### Values of distance to the site's neighbours, change in volume per atom and substitution energy in vanadium-doped crystals

For 10 vanadium-doped crystals, the table reports the distance to the site's neighbours, change in volume per atom and substitution energy as calculated with PBEsol in Quantum ESPRESSO 7.5.

| crystal | crystal structure | defect | mean distance to neighbours (Å) | change in volume (%) | substitution energy (eV) |
|---|---|---|---|---|---|
| RhIrO4 | Cmmm | V-doped, cell of 24 atoms | 1.91 | -0.6 | -4.539 |
| MgMnS3 | R-3 | V-doped, cell of 30 atoms | 2.34 | 0.4 | -0.557 |
| Ta3Fe | Fm-3m | V-doped, cell of 32 atoms | 2.68 | -0.8 | 0.205 |
| TaNbCr4 | F-43m | V-doped, cell of 24 atoms | 2.85 | -1.2 | 0.598 |
| TiNbAl6 | Cmmm | V-doped, cell of 32 atoms | 2.78 | -1.0 | 0.629 |
| TiTaC2 | R-3m | V-doped, cell of 28 atoms | 2.15 | -1.4 | 0.668 |
| Hf2TiC3 | P-3m1 | V-doped, cell of 24 atoms | 2.17 | -1.0 | 1.040 |
| TiS2 | I4_1/amd | V-doped, cell of 24 atoms | 2.35 | -2.4 | 1.459 |
| HfTiS4 | Cmmm | V-doped, cell of 24 atoms | 2.36 | -3.3 | 2.280 |
| BaSrTi2O6 | I4mm | V-doped, cell of 30 atoms | 1.93 | -1.5 | 2.285 |

No crystal here exceeds V-doped TaNbCr4 in distance to the site's neighbours (2.85 Å), and none falls below V-doped RhIrO4 (1.91 Å). In these crystals, the change in volume per atom does not follow the distance to the site's neighbours in any clear way. With distances to the site's neighbours of 2.34 Å and 2.35 Å, V-doped MgMnS3 and V-doped TiS2 are close in distance to the site's neighbours. Their changes in volume per atom, 0.4 % and -2.4 %, are not. The 3 crystals that contain tantalum have a mean distance to the site's neighbours of 2.56 Å, the others a mean of 2.26 Å. The defects considered are neutral. Their energies take the pure elements as the reservoir for exchanged atoms.